### Table of density of states near the Fermi level and work function, films with (001) faces

Below are 7 films with (001) faces. For each, density of states near the Fermi level and work function were calculated with PBEsol, using VASP. These calculations start from structures relaxed with another method, PBE.

| crystal | crystal structure | film | DOS within 0.2 eV of the Fermi level (states/eV per atom) | work function (eV) |
|---|---|---|---|---|
| NiIrRu2Ge2(001) | P-4m2 | 18.7 Å | 1.4 | 4.7 |
| PdGe(001) | Pnma | 12.7 Å | 0.4 | 4.5 |
| TiSi2(001) | Cmcm | 3.6 Å | 0.8 | 4.4 |
| Fe(001) | bcc | 12.7 Å | 1.2 | 4.0 |
| Ta2NbC3(001) | – | 13 Å, Nb at the surface | 0.3 | 3.7 |
| Hf2TaC3(001) | I4/mmm | 20.6 Å | 0.2 | 3.6 |
| ZrN(001) | rock salt | 6.9 Å | 0.3 | 2.4 |

A larger work function mostly goes with a higher density of states near the Fermi level. PdGe(001) does not follow this. Its work function is larger than that of Fe(001), 4.5 eV against 4.0 eV. Yet its density of states near the Fermi level is lower: 0.4 states/eV per atom against 1.2 states/eV per atom. NiIrRu2Ge2(001) has the largest work function in the table, 4.7 eV. The smallest work function belongs to ZrN(001), with 2.4 eV.